Volume per atom and minimum optical phonon frequency of crystals that contain sulfur

The following 10 crystals that contain sulfur were calculated with MACE-MPA-0 in MACE, and the table reports their volume per atom and minimum optical phonon frequency.

```
crystal           volume per atom (Å³)  min. optical phonon at Γ (cm⁻¹)
Sr2SI2 (Ibam)                    40.18                            -26.2
ZrTiGe2S8 (Immm)                 20.58                            -39.5
In4TeSeS2 (Fmm2)                 29.96                            -39.6
Mn2Hg2SeS3 (R3m)                 25.56                             21.1
NbPtSe2S2 (Imm2)                 21.72                             48.7
Sn2SeS (Pmmn)                    26.47                            -80.7
TaSnS4 (Cmmm)                    22.79                            -52.8
IrSO (Cmmm)                      14.27                            -90.6
NaLiMn2S4 (Pm)                   21.91                             35.0
TlSbS3 (Pnma)                    25.41                             19.8
```

Among the crystals listed, Sr2SI2 has the largest volume per atom, at 40.18 Å³, while IrSO has the smallest, at 14.27 Å³. The volumes per atom and minimum optical phonon frequencies listed here do not follow each other in any evident way.

By convention, imaginary phonon frequencies are reported in the table as negative numbers. A structure with such a frequency is not stable in its present form.